The table lists density, band gap and effective hole mass for 11 crystals that contain zirconium. I calculated every value with revPBE, running SIESTA.

<table>
<tr><th>crystal</th><th>structure</th><th>density (g/cm³)</th><th>band gap (eV)</th><th>hole mass (mₑ)</th></tr>
<tr><td>ZrO2</td><td>rutile</td><td>5.15</td><td>3.48</td><td>2.250</td></tr>
<tr><td>ZrMoO5</td><td>Pm</td><td>4.44</td><td>0.78</td><td>1.946</td></tr>
<tr><td>ZrP2S6</td><td>Fdd2</td><td>2.19</td><td>2.03</td><td>1.804</td></tr>
<tr><td>ZrGeO4</td><td>Cmmm</td><td>5.35</td><td>1.05</td><td>1.802</td></tr>
<tr><td>Zr3SiO8</td><td>Immm</td><td>4.99</td><td>2.40</td><td>1.789</td></tr>
<tr><td>Ca2ZrSnO6</td><td>P4/mmm</td><td>4.52</td><td>2.03</td><td>1.504</td></tr>
<tr><td>RbZr2InO6</td><td>I-42m</td><td>5.66</td><td>1.51</td><td>1.482</td></tr>
<tr><td>Ba2ZrSnO6</td><td>P4/mmm</td><td>6.30</td><td>1.44</td><td>1.481</td></tr>
<tr><td>Zr5HfN8</td><td>R-3m</td><td>6.40</td><td>0.66</td><td>0.638</td></tr>
<tr><td>ZrHf2N4</td><td>spinel</td><td>8.77</td><td>0.83</td><td>0.622</td></tr>
<tr><td>ZrTi2Pb3O9</td><td>Cmmm</td><td>7.79</td><td>2.12</td><td>0.524</td></tr>
</table>

Broadly speaking, a crystal with a higher density has a smaller effective hole mass, but the pattern is not strict. Against this, ZrO2 has a higher density than ZrP2S6 (5.15 g/cm³ against 2.19 g/cm³), while its effective hole mass is larger: 2.250 mₑ against 1.804 mₑ. Of all the crystals here, ZrO2 has the largest effective hole mass (2.250 mₑ) and ZrTi2Pb3O9 the smallest (0.524 mₑ). Taking the 8 crystals that contain oxygen, the mean effective hole mass is 1.597 mₑ, against 1.021 mₑ for the rest. Although Ba2ZrSnO6 and Zr5HfN8 are nearly matched in density (6.30 g/cm³ and 6.40 g/cm³), their effective hole mass is quite different, 1.481 mₑ for Ba2ZrSnO6 and 0.638 mₑ for Zr5HfN8. Keep in mind that revPBE tends to give band gaps smaller than those measured.